# A comparison of mean nearest-neighbour distance, maximum zone-centre phonon frequency without LO shift and band gap among crystals that contain gallium

The following table summarises calculated mean nearest-neighbour distance, maximum zone-centre phonon frequency without LO shift and band gap for 9 crystals that contain gallium, obtained with PBE in the unnamed plane-wave code. The mean atomic mass listed in the table is obtained from the formula, not from the calculations.

```
crystal	structure	mean nearest-neighbour distance (Å)	max. phonon at Γ, no LO shift (cm⁻¹)	band gap (eV)	mean atomic mass (u)
Ga2InN3	P3m1	1.99	670	0.348	49.38
Gd2AlGaO6	R-3	2.00	702	3.018	50.72
MgGaInO4	R3m	2.01	624	1.953	38.98
YGa2InN4	Cm	2.11	591	0.585	49.90
GaN	NiAs type	2.15	574	1.109	41.87
Ga2SbAs	R3m	2.54	238	0.000	84.03
Ga2SbAs	P-4m2	2.56	223	0.000	84.03
GaSb3As4	R3m	2.64	269	0.180	91.84
GaInTe2	P4/mmm	3.05	115	0.000	109.94
```

In these crystals, a larger band gap generally goes along with a higher maximum zone-centre phonon frequency without LO shift. A counterexample is provided by GaN, whose band gap of 1.109 eV is larger than the 0.348 eV of Ga2InN3, while its maximum zone-centre phonon frequency without LO shift of 574 cm⁻¹ is lower than that of Ga2InN3, which is 670 cm⁻¹. Taking the 3 crystals that contain antimony as one group, their mean band gap comes to 0.060 eV, against 1.169 eV for all other crystals in the table. Calculations of this kind do not show whether all of these crystals can actually be made, and some of them exist only on paper.